**A comparison of defect formation energy, maximum shift of a host atom and density of states near the Fermi level among point defects in crystals that contain aluminium**

Using PBEsol calculations run in VASP, the defect formation energy, maximum shift of a host atom and density of states near the Fermi level were determined for 12 point defects in crystals that contain aluminium. The results are shown below.

```
crystal    crystal structure                                                                   defect  defect formation energy (eV)  max. shift of a host atom (Å)  DOS within 0.4 eV of the Fermi level (states/eV per atom)
Nb2AlC              P6_3/mmc                                             Al vacancy, cell of 31 atoms                         3.412                            0.1                                                      0.460
HfAlNi                 P-62m                                             Hf vacancy, cell of 26 atoms                         3.360                            0.5                                                      0.563
TiNbAlC                P-3m1                               C vacancy (next to 6 Ti), cell of 31 atoms                         3.119                            0.1                                                      0.443
ZrAl3                 I4/mmm                                             Zr vacancy, cell of 31 atoms                         2.938                            0.1                                                      0.307
Al3NiCuPt               P4mm                                      Al-on-Ni antisite, cell of 24 atoms                         2.156                            0.3                                                      0.268
LaAl3Pd2              P6/mmm                                             Al vacancy, cell of 35 atoms                         2.138                            0.0                                                      0.510
ScAl2            cubic Laves                                             Al vacancy, cell of 23 atoms                         1.233                            0.1                                                      0.707
Al4CuRu               P4/mmm                                        Al interstitial, cell of 25 atoms                         0.773                            0.1                                                      0.408
ZrAl6W                  C2/m  H interstitial, +1% biaxial strain in the (001) plane, cell of 25 atoms                         0.317                            0.1                                                      0.318
AlB3Sb2P2               Cmm2                                             Al vacancy, cell of 31 atoms                         0.287                            0.4                                                      0.166
AlB2As2P                P3m1                         B-on-Al antisite (site 2 of 2), cell of 48 atoms                         0.267                            0.3                                                      0.099
AlIn2Sb2P               P3m1                                      In-on-Al antisite, cell of 24 atoms                        -0.026                            0.2                                                      0.085
```

The density of states near the Fermi level and the defect formation energy broadly rise together. Where the density of states near the Fermi level is higher, the defect formation energy is usually higher too. Comparing the Al vacancy in ScAl2 with the C vacancy in TiNbAlC shows a departure from the tendency: the Al vacancy in ScAl2 has the higher density of states near the Fermi level (0.707 states/eV per atom versus 0.443 states/eV per atom) but the lower defect formation energy (1.233 eV versus 3.119 eV). The 3 crystals that contain phosphorus have a mean defect formation energy of 0.176 eV, while the mean for the remaining crystals is 2.161 eV. The defect formation energy ranges from -0.026 eV for the In-on-Al antisite in AlIn2Sb2P to 3.412 eV for the Al vacancy in Nb2AlC. Here the defects carry no charge, and each energy refers to exchange of atoms with the pure elements.